### Calculated ionisation energy, electron affinity and minimum direct gap for films that contain aluminium

For 11 films that contain aluminium, the ionisation energy, electron affinity and minimum direct gap were calculated with revPBE+D3(BJ) using CP2K, and the table gives the results. The geometries used here were relaxed with PBEsol in an earlier step.

```
crystal            crystal structure    film  ionisation energy (eV)  electron affinity (eV)  minimum direct gap (eV)
GaAlAs2(11-20)                   R3m  10.1 Å                   5.071                     4.3                    1.181
AlIn4Sb2P3(010)                   Cm   4.3 Å                   5.194                     3.6                    1.587
AlIn2Cu3O6(100)                 C2/m  14.1 Å                   5.612                     5.4                    0.241
AlP(110)                 zinc blende   7.7 Å                   5.820                     4.4                    1.836
AlCuTe2(11-20)                  P3m1   6.4 Å                   5.027                     4.8                    0.349
GaAlP2(010)                   Pmc2_1  13.3 Å                   5.399                     3.7                    1.724
Al2Ga2InAs5(100)               I-4m2   4.1 Å                   4.970                     3.5                    1.452
Al2O3(0001)                     R-3c   6.5 Å                   7.065                     1.8                    5.288
AlGa2In2P5(11-20)                R3m   7.9 Å                   5.356                     3.9                    1.746
AlGaBP3(010)                    Imm2   7.2 Å                   4.958                     4.7                    0.986
La2AlGaO6(100)                  I4/m   8.1 Å                   6.010                     2.7                    3.400
```

Crystals with a larger electron affinity mostly have a smaller minimum direct gap. AlP(110) and Al2Ga2InAs5(100) run against this tendency: AlP(110) has the larger electron affinity (4.4 eV against 3.5 eV), yet its minimum direct gap is larger, 1.836 eV against 1.452 eV. AlGa2In2P5(11-20) is a further exception. Its electron affinity is larger than that of AlIn4Sb2P3(010) (3.9 eV against 3.6 eV), yet its minimum direct gap is larger than that of AlIn4Sb2P3(010) (1.746 eV against 1.587 eV). The largest minimum direct gap in the table belongs to Al2O3(0001), at 5.288 eV, and the smallest to AlIn2Cu3O6(100), at 0.241 eV. A mean minimum direct gap of 2.976 eV holds for the 3 crystals that contain oxygen. The remaining ones average 1.358 eV.